Minimum direct gap and electron affinity of films with (110) faces that contain tellurium, calculated values

Here are the minimum direct gap and electron affinity of 8 films with (110) faces that contain tellurium. None of these values is taken from experiment: each comes from my own PBEsol calculation in the unnamed plane-wave code.

```json
[
  {"crystal": "SrCaTe2(110)", "crystal structure": "P4/mmm", "film": "9.7 Å", "minimum direct gap (eV)": 1.70, "electron affinity (eV)": 2.835},
  {"crystal": "CdPb4Te5(110)", "crystal structure": "I4/m", "film": "7.1 Å", "minimum direct gap (eV)": 0.92, "electron affinity (eV)": 3.449},
  {"crystal": "In2GeTe(110)", "crystal structure": "I-42d", "film": "4.5 Å", "minimum direct gap (eV)": 1.26, "electron affinity (eV)": 3.760},
  {"crystal": "BeTe(110)", "crystal structure": "zinc blende", "film": "9.9 Å", "minimum direct gap (eV)": 2.17, "electron affinity (eV)": 3.833},
  {"crystal": "MgHgTe2(110)", "crystal structure": "I-42d", "film": "11.4 Å", "minimum direct gap (eV)": 1.36, "electron affinity (eV)": 3.996},
  {"crystal": "Ga2GeTe(110)", "crystal structure": "I-42d", "film": "8.4 Å", "minimum direct gap (eV)": 0.92, "electron affinity (eV)": 4.056},
  {"crystal": "HgTe(110)", "crystal structure": "zinc blende", "film": "9.3 Å", "minimum direct gap (eV)": 0.62, "electron affinity (eV)": 4.260},
  {"crystal": "TiPtSn2Te8(110)", "crystal structure": "–", "film": "11 Å, Ti at the surface", "minimum direct gap (eV)": 0.52, "electron affinity (eV)": 4.637}
]
```

The electron affinity and the minimum direct gap tend to move in opposite directions: where the electron affinity is larger, the minimum direct gap is mostly smaller. Not every pair follows this. For MgHgTe2(110) the electron affinity is 3.996 eV and for CdPb4Te5(110) it is 3.449 eV, so MgHgTe2(110) has the larger electron affinity, yet the minimum direct gap of MgHgTe2(110), 1.36 eV, is larger than that of CdPb4Te5(110), 0.92 eV.